## Calculated elastic constant C12, Fermi velocity, mean nearest-neighbour distance and density of crystals with the antifluorite structure

The table below gives the elastic constant C12, Fermi velocity, mean nearest-neighbour distance and density of 9 crystals with the antifluorite structure, calculated with r2SCAN in VASP.

```
crystal  C12 (GPa)  mean Fermi velocity (×10⁵ m/s)  mean nearest-neighbour distance (Å)  density (g/cm³)
Ga2Pt        125.2                          11.315                                2.570           10.625
Rh2Bi        123.8                           6.433                                2.669           11.759
Rh2P         111.3                           8.983                                2.388            9.382
Cu2Ge        103.6                          10.775                                2.436            7.454
Al2Au         97.9                          11.196                                2.600            7.697
Al2Co         86.5                           5.879                                2.428            4.251
Al2Cu         70.3                          11.881                                2.482            4.145
In2Au         57.1                          11.887                                2.846            9.980
Mg2Pd         43.3                          10.548                                2.712            4.193
```

The densities and elastic constants C12 broadly rise together: crystals with a higher density mostly show a higher elastic constant C12. The tendency does not hold for In2Au and Cu2Ge. Here the crystal with the higher density, In2Au (9.980 g/cm³ against 7.454 g/cm³), has the lower elastic constant C12 (57.1 GPa against 103.6 GPa). The elastic constant C12 ranges from 43.3 GPa for Mg2Pd to 125.2 GPa for Ga2Pt.